Values of maximum shift of a host atom and defect formation energy are given for 17 arsenic vacancies in crystals that contain arsenic. They were obtained from MACE-MPA-0 calculations run in MACE 0.3.16.

```
crystal      crystal structure                                                               defect  max. shift of a host atom (Å)  defect formation energy (eV)
Ga3AlAs4                  P3m1                           As vacancy (site 1 of 4), cell of 31 atoms                           0.71                          3.29
GaIn2As3                    Cm                           As vacancy (site 1 of 6), cell of 35 atoms                           0.58                          2.15
Al2Ga2InAs5                R3m                 As vacancy (next to 1 Ga and 3 In), cell of 29 atoms                           0.55                          1.26
Nb4AsP3                     C2                                         As vacancy, cell of 31 atoms                           0.05                          2.70
AlGa4As5                    Cm                           As vacancy (site 2 of 5), cell of 29 atoms                           0.45                          2.81
Al2Ga2As3P                P3m1                 As vacancy (next to 1 Al and 3 Ga), cell of 31 atoms                           0.34                          2.99
BaHfAs2                   R-3m                                         As vacancy, cell of 27 atoms                           0.30                          2.31
Hf3As2S3                 P-62m                                         As vacancy, cell of 23 atoms                           0.24                          2.03
In2AsN                   P-4m2                                         As vacancy, cell of 31 atoms                           0.51                          0.08
AlGa3In2As6                 Cm                           As vacancy (site 6 of 6), cell of 35 atoms                           0.66                          3.43
AlGaSbAs                   R3m                                         As vacancy, cell of 27 atoms                           1.90                          2.41
GaAs                     I-4m2  As vacancy, −3% biaxial strain in the (001) plane, cell of 31 atoms                           0.59                          1.88
Mg2AsBr                    R3m                                         As vacancy, cell of 27 atoms                           1.27                          1.93
Al6As5P                   P3m1                           As vacancy (site 1 of 5), cell of 35 atoms                           0.39                          3.38
B3AsP2                    P3m1                                         As vacancy, cell of 23 atoms                           0.35                          3.29
Ba3AlAs3                  Cmce                          As vacancy (next to 1 Al), cell of 27 atoms                           0.20                          2.88
AlGa2As3                  P3m1                          As vacancy (next to 4 Ga), cell of 23 atoms                           0.56                          2.78
```

Within this set, the defect formation energy gives no useful indication of the maximum shift of a host atom. Extremes of maximum shift of a host atom: maximum 1.90 Å (the As vacancy in AlGaSbAs), minimum 0.05 Å (the As vacancy in Nb4AsP3).

The defect energies given are for neutral defects, with atoms exchanged with the pure elements.